For 7 crystals that contain molybdenum, the shear modulus and longitudinal speed of sound were calculated with AM05 using SIESTA, and the results are given below.

| crystal | structure | shear modulus (GPa) | longitudinal speed of sound (km/s) |
|---|---|---|---|
| MoC | rock salt | 173.56 | 8.2 |
| MoN2 | P6_3/mmc | 217.64 | 9.3 |
| VMoH | Cm | 93.22 | 6.8 |
| CsLiMoO4 | F-43m | 8.81 | 3.8 |
| Ta3MoC4 | Pm-3m | 227.30 | 7.0 |
| MoSiAs | P4/nmm | 91.12 | 6.4 |
| TaMoC2 | P4/mmm | 209.24 | 7.3 |

Most crystals with a higher shear modulus also show a higher longitudinal speed of sound, although the pattern is not strict. Compare Ta3MoC4 and MoC: the shear modulus is 227.30 GPa for Ta3MoC4 and 173.56 GPa for MoC, yet the longitudinal speed of sound of Ta3MoC4, 7.0 km/s, is lower than that of MoC, 8.2 km/s. Averaged over the 3 crystals that contain carbon, the shear modulus is 203.37 GPa, compared with 102.70 GPa for the rest. The highest shear modulus in the table belongs to Ta3MoC4 (227.30 GPa), the lowest to CsLiMoO4 (8.81 GPa).